**Electron affinity, ionisation energy and band gap across films with (11-20) faces that contain germanium**

Each row is one of 9 films with (11-20) faces that contain germanium. The columns give electron affinity, ionisation energy and band gap. Every value was calculated with PBEsol, using GPAW.

\begin{tabular}{lrrrrr}
\hline
crystal & crystal structure & film & electron affinity (eV) & ionisation energy (eV) & band gap (eV) \\
\hline
GeTe(11-20) & – & 10 Å, Ge at the surface & 4.3 & 4.8 & 0.5 \\
Ge3Sn2C(11-20) & P3m1 & 3.9 Å & 4.2 & 4.6 & 0.4 \\
Hf2CoCuGe2(11-20) & R3m & 4.1 Å & 3.9 & 4.1 & 0.2 \\
ZnGeN2(11-20) & P3m1 & 7.9 Å & 5.0 & 5.2 & 0.2 \\
Si2Ge(11-20) & P-3m1 & 5.8 Å, H-capped & 3.4 & 4.7 & 1.4 \\
Si5Ge(11-20) & P3m1 & 5.8 Å, H-capped & 3.4 & 4.8 & 1.4 \\
SiGe3Sn2(11-20) & P3m1 & 4.2 Å, H-capped & 3.2 & 4.9 & 1.7 \\
AlGeP(11-20) & P3m1 & 3.9 Å & 4.2 & 5.3 & 1.1 \\
Ge(11-20) & R-3 & 6.2 Å, H-capped & 3.7 & 4.7 & 1.1 \\
\hline
\end{tabular}

Split the table by whether the crystals contain silicon. The 3 that do average 1.5 eV in band gap. The rest average 0.6 eV. The trend is negative. A larger electron affinity usually comes with a smaller band gap. The trend fails for GeTe(11-20) and Hf2CoCuGe2(11-20). By electron affinity, GeTe(11-20) is ahead: 4.3 eV against 3.9 eV. By band gap, the result is larger for GeTe(11-20): 0.5 eV against 0.2 eV.